## Films with (100) faces, with calculated surface energy and mean nearest-neighbour distance

The following 10 films with (100) faces were calculated with PBE in the unnamed plane-wave code, and the table reports their surface energy and mean nearest-neighbour distance.

```
crystal          crystal structure    film  surface energy (J/m²)  mean nearest-neighbour distance (Å)
Nb2S5(100)                      C2   7.8 Å                  0.010                                 2.28
B2Te5(100)                    I4/m   8.0 Å                  0.147                                 2.35
Pb6Te2SeS3(100)               C2/m   6.6 Å                  0.422                                 2.83
ScPO4(100)                     I-4  14.3 Å                  0.844                                 1.61
HfO2(100)                 P4_2/nmc   7.2 Å                  0.915                                 2.02
GdCuAs2(100)                P4/nmm   7.9 Å                  0.998                                 2.57
WAs2(100)                     C2/m  12.0 Å                  1.101                                 2.58
Ti2SeS(100)                   Imm2   6.7 Å                  1.307                                 2.47
TiVCo2Si2(100)              Pmn2_1   3.6 Å                  2.479                                 2.30
Al2BN3(100)                 Cmc2_1   8.9 Å                  2.575                                 1.69
```

The highest surface energy in the table belongs to Al2BN3(100) (2.575 J/m²), and the lowest to Nb2S5(100) (0.010 J/m²). In this set of crystals, the mean nearest-neighbour distance shows no clear dependence on the surface energy.